The following table covers 8 films that contain titanium. The density of states near the Fermi level and work function given there were calculated in VASP 6.6.1 with PBEsol. The structures were not relaxed in these calculations but had been relaxed with PBE before.

| crystal | crystal structure | film | DOS within 0.2 eV of the Fermi level (states/eV per atom) | work function (eV) |
|---|---|---|---|---|
| Zr2TiC3(001) | Immm | 14.6 Å | 0.28 | 3.276 |
| TiBe3B2(111) | – | 11 Å, Ti at the surface | 0.41 | 3.892 |
| HfTiSi2(010) | P2_1/m | 5.6 Å | 0.52 | 4.030 |
| TiMoSi4(110) | F222 | 8.2 Å | 0.52 | 4.312 |
| HfTiSi2Ge2(110) | F222 | 8.7 Å | 0.53 | 4.079 |
| ZrTiSi2(100) | – | 7 Å, Zr at the surface | 0.59 | 3.644 |
| Ti2Pt2Si3Ge(010) | – | 9 Å, Ge at the surface | 0.62 | 4.631 |
| TiCu(101) | P4/nmm | 8.3 Å | 1.05 | 4.346 |

- The work function ranges from 3.276 eV for Zr2TiC3(001) to 4.631 eV for Ti2Pt2Si3Ge(010).
- Crystals with a higher density of states near the Fermi level tend, on the whole, to have a larger work function as well.
- An exception can be seen in ZrTiSi2(100), whose density of states near the Fermi level (0.59 states/eV per atom) is higher than that of TiMoSi4(110) (0.52 states/eV per atom), while its work function (3.644 eV) is smaller than that of TiMoSi4(110) (4.312 eV).